The 12 crystals with the wurtzite structure in the following table are characterised by their maximum zone-centre phonon frequency without LO shift and lattice parameter a, each value being the result of a calculation with PET-OMAD-S in UPET.

| crystal | max. phonon at Γ, no LO shift (cm⁻¹) | a (Å) |
|---|---|---|
| SiSn | 337.45 | 4.22 |
| MgSe | 284.62 | 4.22 |
| InP | 320.62 | 4.15 |
| CdS | 293.87 | 4.13 |
| AlAs | 355.05 | 4.01 |
| NiSe | 280.02 | 3.61 |
| InN | 553.89 | 3.54 |
| GaN | 673.64 | 3.18 |
| TaN | 625.17 | 3.12 |
| AlN | 711.64 | 3.11 |
| BeO | 862.07 | 2.69 |
| BN | 1129.80 | 2.54 |

The series BN 2.54 Å, AlN 3.11 Å, GaN 3.18 Å, InN 3.54 Å differs only in one element, taken from successively lower rows of the same group, and the lattice parameter a grows at every step. Comparing the lattice parameter a with the maximum zone-centre phonon frequency without LO shift, one finds that a larger lattice parameter a goes with a lower maximum zone-centre phonon frequency without LO shift in most of the table. The tendency does not hold everywhere. Compared with NiSe, SiSn has the larger lattice parameter a (4.22 Å against 3.61 Å) but a maximum zone-centre phonon frequency without LO shift that is higher, 337.45 cm⁻¹ against 280.02 cm⁻¹.